**Table of ionisation energy, band gap and electron affinity for films that contain magnesium**

For 6 films that contain magnesium, the ionisation energy, band gap and electron affinity were calculated with HSEsol in VASP and are given in the table. Prior to these calculations, the structures had been relaxed with PBE.

```
crystal           crystal structure    film  ionisation energy (eV)  band gap (eV)  electron affinity (eV)
MgO(001)                  rock salt  17.0 Å                     6.5            5.0                     1.4
CaMgS2(10-10)                  R-3m   4.5 Å                     5.7            3.1                     2.6
Na4MgTe2Cl2(100)             I4/mmm  11.8 Å                     4.8            2.1                     2.7
MgAlGaO4(11-20)                 R3m   6.3 Å                     7.4            4.0                     3.3
MgZnO2(11-20)                   R3m   9.8 Å                     6.8            3.4                     3.4
MgTe(10-10)               NiAs type  18.3 Å                     6.1            1.8                     4.4
```

A tendency is seen for the ionisation energy to be higher in crystals whose band gap is larger. This does not hold for MgO(001) and MgAlGaO4(11-20). The band gap of MgO(001) is larger, 5.0 eV against 4.0 eV, while its ionisation energy is lower, 6.5 eV against 7.4 eV.